**The minimum direct gaps of crystals of space group I-42d**

This table covers 6 crystals of space group I-42d. Their minimum direct gaps were obtained from calculations with DD-r2SCANH in the unnamed code. The calculations start from structures that had already been relaxed with r2SCAN. Unlike the other columns, the mean atomic mass derives from the formula rather than from the calculations.

| crystal | minimum direct gap (eV) | mean atomic mass (u) |
|---|---|---|
| ZrSe2 | 3.13 | 83.06 |
| AgGaS2 | 2.63 | 60.43 |
| GeSe2 | 3.09 | 76.86 |
| SnSe2 | 2.55 | 92.22 |
| MgSiP2 | 2.23 | 28.58 |
| HfSe2 | 3.53 | 112.14 |

In most pairs of crystals, the one whose mean atomic mass is higher also has the larger minimum direct gap. Take SnSe2 and GeSe2. The mean atomic mass of SnSe2 is higher, 92.22 u against 76.86 u, but its minimum direct gap, 2.55 eV, is smaller than that of GeSe2, 3.09 eV. Among the crystals listed, HfSe2 has the largest minimum direct gap, at 3.53 eV, and MgSiP2 the smallest minimum direct gap, at 2.23 eV.